## Calculated density of states near the Fermi level and maximum atomic spin moment for point defects in crystals that contain iron

Here you will find calculated values of the density of states near the Fermi level and maximum atomic spin moment for 9 point defects in crystals that contain iron. The calculations were done with LDA in GPAW 26.7.0. The crystal structures had been relaxed with r2SCAN before these calculations were made.

```
crystal     crystal structure                                       defect  DOS within 0.4 eV of the Fermi level (states/eV per atom)  max. spin moment of an atom (μB)
Al3Fe2                 I4/mmm          Al-on-Fe antisite, cell of 25 atoms                                                       0.62                             0.000
TiFe2Sn               Heusler                 Sn vacancy, cell of 31 atoms                                                       1.06                             1.623
ZrFe2             cubic Laves                 Zr vacancy, cell of 23 atoms                                                       1.06                             1.869
Fe                        bcc                   Sc-doped, cell of 32 atoms                                                       1.05                             2.210
Al3Fe5                  Im-3m  Fe vacancy (next to 8 Fe), cell of 31 atoms                                                       1.04                             2.287
GaFe3                   Fm-3m                   Ge-doped, cell of 32 atoms                                                       1.04                             2.380
Fe3Ge                   Fm-3m                   Si-doped, cell of 32 atoms                                                       0.97                             2.496
MnFeCo3Ni3               P4mm                                     16.7% Pd                                                       1.34                             2.703
NbFeF6                  Fm-3m          Fe-on-Nb antisite, cell of 32 atoms                                                       0.57                             3.873
```

Knowing the density of states near the Fermi level of a crystal in this set does not tell you much about its maximum atomic spin moment.